Calculated density of states near the Fermi level and density for crystals with the Heusler structure that contain nickel

The table below lists the density of states near the Fermi level and density of 13 crystals with the Heusler structure that contain nickel, all calculated with r2SCAN in VASP 6.6.1.

```
crystal	DOS within 0.2 eV of the Fermi level (states/eV per atom)	density (g/cm³)
LiNi2Sn	0.60	7.674
HfGaNi2	0.67	11.162
Ni2AgSn	0.53	9.953
InNi2Ag	0.58	9.854
ZnNi2Ge	0.44	8.969
MnInNi2	0.70	8.684
MnNi2Si	0.52	7.322
Dy2NiIr	3.56	12.408
Y2NiIr	0.53	9.076
Ni2AuSn	0.50	12.458
Ni2AgGe	0.55	9.578
Ni2CuSn	0.52	9.607
NbAlNi2	0.59	7.502
```

If we sort by density of states near the Fermi level, Dy2NiIr comes out on top with 3.56 states/eV per atom and ZnNi2Ge ends up last with 0.44 states/eV per atom. The density and the density of states near the Fermi level do not seem to follow each other here in any clear way. Going down the group in the series Ni2CuSn 0.52 states/eV per atom, Ni2AgSn 0.53 states/eV per atom, Ni2AuSn 0.50 states/eV per atom, the density of states near the Fermi level shows no steady trend. Dy2NiIr and Ni2AuSn have almost equal density, 12.408 g/cm³ and 12.458 g/cm³. Their density of states near the Fermi level, however, is quite different, 3.56 states/eV per atom for Dy2NiIr and 0.50 states/eV per atom for Ni2AuSn.